The values in the table are computed ones: the band gap and lattice parameter a of 6 crystals of space group I-4 that contain oxygen, from PW91 runs in SIESTA.

| crystal | band gap (eV) | a (Å) |
|---|---|---|
| BPO4 | 7.3 | 4.3561 |
| GaPO4 | 4.5 | 4.8881 |
| Zr2SiGeO8 | 3.8 | 4.8522 |
| LiMnPO4 | 2.8 | 4.8901 |
| Ag2ReTcO8 | 1.7 | 5.3468 |
| SrCaScVO6 | 1.5 | 5.5069 |

The lattice parameter a and the band gap broadly run against each other here. Where the lattice parameter a is larger, the band gap is mostly smaller. An example that breaks the trend is GaPO4, which has a larger lattice parameter a than Zr2SiGeO8 (4.8881 Å and 4.8522 Å) but a band gap that is larger (4.5 eV and 3.8 eV). Of the crystals in the table, 3 contain phosphorus. Their mean lattice parameter a is 4.7114 Å, while the others have a mean of 5.2353 Å.